Volume per atom and elastic constant C44 of crystals of space group Fm-3m that contain molybdenum

The table below lists the volume per atom and elastic constant C44 of 8 crystals of space group Fm-3m that contain molybdenum, as calculated with MACE-MPA-0 in MACE. The column for mean atomic mass follows from the formula of each crystal and does not depend on the calculations.

```
crystal    volume per atom (Å³)  C44 (GPa)  mean atomic mass (u)
Cs2MoCl6                 34.831          3                  63.8
Cs2TlMoF6                22.710          3                  68.0
Cd6Mo                    21.891         44                 110.1
Cs2NaMoF6                18.727         24                  49.9
Ag3Mo                    17.759         75                 104.9
Ti3Mo                    16.235          9                  59.9
Sr2MgMoO6                12.810         83                  39.1
Cd2MoSiO6                11.149         47                  44.5
```

As a rule, those crystals whose elastic constant C44 is higher have a volume per atom that is smaller. Not every pair follows the trend. Cd6Mo, whose elastic constant C44 is higher than that of Ti3Mo (44 GPa versus 9 GPa), has a volume per atom of 21.891 Å³, which is larger than the 16.235 Å³ found for Ti3Mo. Those 3 crystals in the table that contain caesium average 10 GPa in elastic constant C44, while the others average 52 GPa.